Data set of band gap and mean nearest-neighbour distance for films with (100) faces that contain nitrogen

Here you will find calculated values of the band gap and mean nearest-neighbour distance for 13 films with (100) faces that contain nitrogen. The calculations were done with PBEsol in Quantum ESPRESSO.

<table>
<tr><th>crystal</th><th>crystal structure</th><th>film</th><th>band gap (eV)</th><th>mean nearest-neighbour distance (Å)</th></tr>
<tr><td>Nb2CN(100)</td><td>Imm2</td><td>6.0 Å</td><td>0.0</td><td>2.07</td></tr>
<tr><td>Y2Sc2InN5(100)</td><td>C2/m</td><td>9.5 Å</td><td>0.0</td><td>2.11</td></tr>
<tr><td>Ti5C2N3(100)</td><td>C2/m</td><td>6.7 Å</td><td>0.0</td><td>2.00</td></tr>
<tr><td>WMoN2(100)</td><td>Imm2</td><td>4.3 Å</td><td>0.0</td><td>2.08</td></tr>
<tr><td>Hf5NbN6(100)</td><td>C2/m</td><td>4.7 Å</td><td>0.0</td><td>2.17</td></tr>
<tr><td>Y2Sc3N5(100)</td><td>C2/m</td><td>9.5 Å</td><td>0.3</td><td>2.13</td></tr>
<tr><td>AlGa2As2N(100)</td><td>Imm2</td><td>3.7 Å</td><td>0.4</td><td>2.13</td></tr>
<tr><td>Sc5InN6(100)</td><td>C2/m</td><td>9.5 Å</td><td>0.5</td><td>2.12</td></tr>
<tr><td>La2BiN(100)</td><td>P4/nmm</td><td>4.8 Å</td><td>0.6</td><td>2.47</td></tr>
<tr><td>YSc2InN4(100)</td><td>I-4m2</td><td>6.9 Å</td><td>0.9</td><td>2.22</td></tr>
<tr><td>MgSiN2(100)</td><td>Pna2_1</td><td>5.3 Å</td><td>2.4</td><td>1.74</td></tr>
<tr><td>HfNbNO3(100)</td><td>P2_1</td><td>14.9 Å</td><td>2.5</td><td>1.99</td></tr>
<tr><td>Al2B3N5(100)</td><td>C2</td><td>9.4 Å</td><td>3.5</td><td>1.57</td></tr>
</table>

Comparing the mean nearest-neighbour distance with the band gap across the table, no clear pattern appears. Although Ti5C2N3(100) and HfNbNO3(100) are almost equal in mean nearest-neighbour distance (2.00 Å against 1.99 Å), the band gap of Ti5C2N3(100) is 0.0 eV and that of HfNbNO3(100) is 2.5 eV.